Density of states near the Fermi level, change in volume per atom and distance to the site's neighbours across point defects in crystals that contain carbon

We report density of states near the Fermi level, change in volume per atom and distance to the site's neighbours of 12 point defects in crystals that contain carbon, all computed with PBEsol using VASP 6.6.1.

```
crystal    crystal structure                      defect  DOS within 0.4 eV of the Fermi level (states/eV per atom)  change in volume (%)  mean distance to neighbours (Å)
Ta3CN2                  Imm2                    16.7% Si                                                      0.410                  2.88                             2.38
Al3InC3                P-6m2   P-doped, cell of 28 atoms                                                      0.238                  3.41                             2.33
Si5C                    P2/m   O-doped, cell of 24 atoms                                                      0.116                  4.47                             1.46
Zr2HfAlC4               Pmmm                      25% Nb                                                      0.287                 -2.45                             2.23
Nb2InC              P6_3/mmc   B-doped, cell of 32 atoms                                                      0.423                  0.52                             2.21
SiGe2C                    Cm                    6.25% Ga                                                      0.187                 -0.59                             2.25
CrWCN                   Pmm2                     12.5% V                                                      0.374                  0.42                             2.10
HfNb3C4                 R-3m  Mo-doped, cell of 32 atoms                                                      0.316                 -0.50                             2.22
ZrTa4C5                 R-3m                        5% B                                                      0.292                  0.41                             2.25
Ti2CO                   R-3m                    12.5% Hf                                                      0.395                  3.08                             2.19
TaSiC2                  P3m1  Ga-doped, cell of 36 atoms                                                      0.402                  0.97                             2.06
Hf2SnC              P6_3/mmc   O-doped, cell of 32 atoms                                                      0.349                 -0.81                             2.30
```

- The density of states near the Fermi level ranges from 0.116 states/eV per atom for O-doped Si5C to 0.423 states/eV per atom for B-doped Nb2InC.
- Change in volume per atom and density of states near the Fermi level show no clear relation in this table.
- A mean density of states near the Fermi level of 0.235 states/eV per atom holds for the 3 crystals that contain silicon, compared with 0.343 states/eV per atom for the others.